# Calculated distance to the site's neighbours and density of states near the Fermi level for point defects in crystals that contain oxygen

We run PBEsol calculations in Quantum ESPRESSO 7.5 on 10 point defects in crystals that contain oxygen and collect their distance to the site's neighbours and density of states near the Fermi level in the table below.

```
crystal	crystal structure	defect	mean distance to neighbours (Å)	DOS within 0.4 eV of the Fermi level (states/eV per atom)
NbV3O8	Pmm2	12.5% N	1.88	0.35
RhO2	P4_2/mnm	N-doped, cell of 24 atoms	1.89	0.53
Ba3ZnRu2O9	P-3m1	Rh-doped, cell of 30 atoms	1.99	0.61
IrO2	rutile	12.5% Sb	2.01	0.42
IrRuO4	P-42_1m	Sb-doped, cell of 24 atoms	2.02	0.46
TiNbPb2O6	P4/mmm	16.7% N	2.07	0.00
Zr3O	P6_322	V-doped, cell of 24 atoms	2.10	0.72
ReWO6	P4/mmm	16.7% Cl	2.34	0.40
NbVCO	R3m	14.3% P	2.39	0.50
Ba2CuHgO4	P4/mmm	La-doped, cell of 32 atoms	2.58	0.16
```

If we scan the distance to the site's neighbours column, La-doped Ba2CuHgO4 comes out on top and NbV3O8 with 12.5% N ends up at the bottom. In this table, distance to the site's neighbours and density of states near the Fermi level don't track each other in any clear way.